# Magnesium-doped crystals and their calculated change in volume per atom and distance to the site's neighbours

We calculated the change in volume per atom and distance to the site's neighbours of 12 magnesium-doped crystals using GFN1-xTB as implemented in tblite, and the results are collected in the following table.

| crystal | crystal structure | defect | change in volume (%) | mean distance to neighbours (Å) |
|---|---|---|---|---|
| LiPd7 | Fm-3m | Mg-doped, cell of 32 atoms | 0.61 | 2.825 |
| AlP | zinc blende | Mg-doped, cell of 32 atoms | 0.55 | 2.516 |
| AlInP2 | P-4m2 | Mg-doped, cell of 32 atoms | 0.88 | 2.524 |
| GaInP2 | P-4m2 | Mg-doped, cell of 32 atoms | −0.72 | 2.468 |
| Rh | fcc | Mg-doped, cell of 27 atoms | 0.42 | 2.709 |
| Si4Ge3C | P-43m | Mg-doped, cell of 32 atoms | 0.29 | 2.196 |
| Si3Ge2 | C2/m | Mg-doped, cell of 30 atoms | 1.27 | 2.594 |
| Al5Ga2As7 | C2 | Mg-doped, cell of 28 atoms | −0.09 | 2.514 |
| Ga4InAs5 | R3m | Mg-doped, cell of 40 atoms | −0.55 | 2.478 |
| Al4Ga3As7 | R3m | Mg-doped, cell of 42 atoms | −0.18 | 2.504 |
| Al3InAs3P | Cm | Mg-doped, cell of 32 atoms | −0.36 | 2.490 |
| AlGa2As2P | Pm | Mg-doped, cell of 24 atoms | 0.46 | 2.502 |

A larger distance to the site's neighbours is mostly found in crystals whose change in volume per atom is also larger. For Mg-doped Si4Ge3C and Mg-doped Al3InAs3P the tendency does not hold. With 0.29 %, the change in volume per atom of Mg-doped Si4Ge3C is larger than the −0.36 % of Mg-doped Al3InAs3P, yet its distance to the site's neighbours, 2.196 Å, is smaller than 2.490 Å. The change in volume per atom ranges from −0.72 % for Mg-doped GaInP2 to 1.27 % for Mg-doped Si3Ge2.